Calculated mean nearest-neighbour distance, band gap and effective electron mass for crystals of four elements

The table lists the mean nearest-neighbour distance, band gap and effective electron mass of 8 crystals of four elements, calculated with MS0 in VASP.

```
crystal	mean nearest-neighbour distance (Å)	band gap (eV)	electron mass (mₑ)
Ca2SiGeO6 (Fm-3m)	1.96	2.653	0.3
Ba2SiGeO6 (Fm-3m)	2.06	0.425	0.1
B3SbAsP (Imm2)	2.07	1.027	0.4
K2TaNbO6 (R3m)	2.07	2.884	0.7
SrTaNO2 (P4mm)	2.08	1.927	0.5
BaTaNO2 (P4mm)	2.12	1.865	0.5
Ga3SbAsP (Imm2)	2.47	0.562	0.1
Al2AgAsSe2 (I-4m2)	2.47	1.436	0.2
```

Looking across the table, band gap and effective electron mass mostly move together, a larger band gap usually meaning a larger effective electron mass. Compare Ca2SiGeO6 and BaTaNO2: Ca2SiGeO6 has the larger band gap, 2.653 eV against 1.865 eV, yet its effective electron mass of 0.3 mₑ is smaller than the 0.5 mₑ found for BaTaNO2.